**Crystals that contain aluminium: minimum direct gap and mean nearest-neighbour distance**

Below are minimum direct gap and mean nearest-neighbour distance of 14 crystals that contain aluminium. All values were calculated in VASP with PBE.

| crystal | minimum direct gap (eV) | mean nearest-neighbour distance (Å) |
|---|---|---|
| AlPO4 (P2_1) | 5.50 | 1.57 |
| Al2BN3 (Cmc2_1) | 4.88 | 1.70 |
| Al2O3 (Pna2_1) | 4.83 | 1.81 |
| AlInO3 (R-3) | 2.61 | 1.96 |
| YAl2Ga4InN8 (Cm) | 1.82 | 1.97 |
| YAlO3 (R-3c) | 5.08 | 1.98 |
| La2AlTlO6 (P4/mmm) | 0.83 | 2.12 |
| YAl3N4 (Pm-3m) | 1.38 | 2.19 |
| RbHf2AlS5O (Amm2) | 1.34 | 2.31 |
| AlGa2In3P6 (P31m) | 0.85 | 2.43 |
| Al6Sb3AsP2 (Cm) | 0.37 | 2.48 |
| Al5In2As6P (Cm) | 1.01 | 2.48 |
| Al2SbP (P-4m2) | 0.61 | 2.49 |
| Al2In4As3P3 (P3m1) | 0.41 | 2.52 |

Crystals with a larger minimum direct gap mostly have a smaller mean nearest-neighbour distance. YAlO3 is an exception: its minimum direct gap is larger than that of Al2O3 (5.08 eV against 4.83 eV), yet its mean nearest-neighbour distance is larger (1.98 Å against 1.81 Å). Al2In4As3P3 has the largest mean nearest-neighbour distance (2.52 Å), AlPO4 the smallest mean nearest-neighbour distance (1.57 Å).